For 12 crystals that contain copper, the table gives the density and mean nearest-neighbour distance as calculated with SevenNet-l3i5 in SevenNet 0.13.0. We take the mean atomic mass from the formula, so it does not depend on the calculations.

| crystal | density (g/cm³) | mean atomic mass (u) | mean nearest-neighbour distance (Å) |
|---|---|---|---|
| CuAg2Sn3 (R-3c) | 7.8 | 105.9 | 2.76 |
| CuAg2Sn (Pmm2) | 9.2 | 99.5 | 2.85 |
| ZnCu6Bi (Pmm2) | 9.4 | 82.0 | 2.55 |
| V2CuSe4 (spinel) | 5.7 | 68.8 | 2.41 |
| La2AlCu3O6 (C2/m) | 5.4 | 49.3 | 1.94 |
| CaCu2Si2 (I4/mmm) | 4.5 | 44.7 | 2.53 |
| Cr4FeCuS8 (F-43m) | 4.1 | 41.7 | 2.25 |
| NaCu3O2 (R-3m) | 4.5 | 40.9 | 1.91 |
| Al2Cu (I4/mcm) | 4.4 | 39.2 | 2.54 |
| Sc2CuGeN4 (P-6m2) | 4.8 | 35.3 | 2.02 |
| NaCuO2 (C2/m) | 4.1 | 29.6 | 1.99 |
| Li4NbCu3O8 (C2/m) | 4.6 | 27.5 | 2.01 |

- In most cases, the crystal with the higher mean atomic mass also has the larger mean nearest-neighbour distance.
- La2AlCu3O6 departs from this trend: its mean atomic mass is higher than that of Al2Cu (49.3 u against 39.2 u), yet its mean nearest-neighbour distance is smaller (1.94 Å against 2.54 Å).
- Of all crystals listed, CuAg2Sn shows the largest mean nearest-neighbour distance, at 2.85 Å, while NaCu3O2 shows the smallest, at 1.91 Å.

Some of these crystals exist only on paper, and calculations of this kind do not tell whether the others can be made.